This table holds calculated band gap and maximum atomic spin moment for 8 crystals that contain cadmium. The method is r2SCAN, the program GPAW 26.7.0. Before these calculations, all structures had been relaxed with PBE. The formula alone fixes the mean atomic mass, so it is not a result of the calculations. Whether each of these crystals can actually be made is not shown by such calculations, and some are known only on paper.

\begin{tabular}{lrrr}
\hline
crystal & mean atomic mass (u) & band gap (eV) & max. spin moment of an atom (μB) \\
\hline
Sr2CdReO6 (Fm-3m) & 56.99 & 0.000 & 0.8 \\
MnCdTe2 (I-42d) & 105.64 & 1.013 & 4.3 \\
MnZnCd2S4 (Cm) & 59.17 & 1.239 & 4.3 \\
MnCdTe2 (P-3m1) & 105.64 & 0.000 & 4.3 \\
Mn3CdTe4 (P-3m1) & 98.45 & 0.000 & 4.2 \\
MnCd (CsCl type) & 83.67 & 0.000 & 4.0 \\
MnZnCd2Te4 (Cm) & 106.94 & 1.094 & 4.3 \\
MnCdTe2 (R3m) & 105.64 & 0.997 & 4.3 \\
\hline
\end{tabular}

Band gap and maximum atomic spin moment tend to rise together, with a larger band gap mostly paired with a larger maximum atomic spin moment.